**Density and mean nearest-neighbour distance for a set of crystals that contain arsenic**

Below are the density and mean nearest-neighbour distance of 7 crystals that contain arsenic. The values are results of r2SCAN calculations carried out with VASP. The mean atomic mass given in the table is obtained from the formula, not from the calculations.

\begin{tabular}{lrrr}
\hline
crystal & mean atomic mass (u) & density (g/cm³) & mean nearest-neighbour distance (Å) \\
\hline
TaNbAs4 (Cm) & 95.59 & 8.8 & 2.61 \\
Ga4Sb3As (Pmm2) & 89.89 & 5.5 & 2.56 \\
Ga2In3As5 (R3m) & 85.85 & 5.4 & 2.53 \\
Ga4SbAs3 (Pm) & 78.18 & 5.4 & 2.48 \\
In4B4Sb5As3 (Pmm2) & 83.51 & 5.8 & 2.39 \\
Al2B6AsP7 (P3m1) & 25.66 & 3.1 & 2.03 \\
HgAs2O6 (P-31m) & 49.60 & 7.1 & 1.90 \\
\hline
\end{tabular}

The largest mean nearest-neighbour distance in the table is that of TaNbAs4, 2.61 Å, and the smallest is that of HgAs2O6, 1.90 Å. Crystals with a larger mean nearest-neighbour distance mostly also have a higher mean atomic mass. This does not hold for Ga4SbAs3 and In4B4Sb5As3: Ga4SbAs3 has the larger mean nearest-neighbour distance of the two, 2.48 Å compared with 2.39 Å, while its mean atomic mass of 78.18 u is lower than the 83.51 u of In4B4Sb5As3.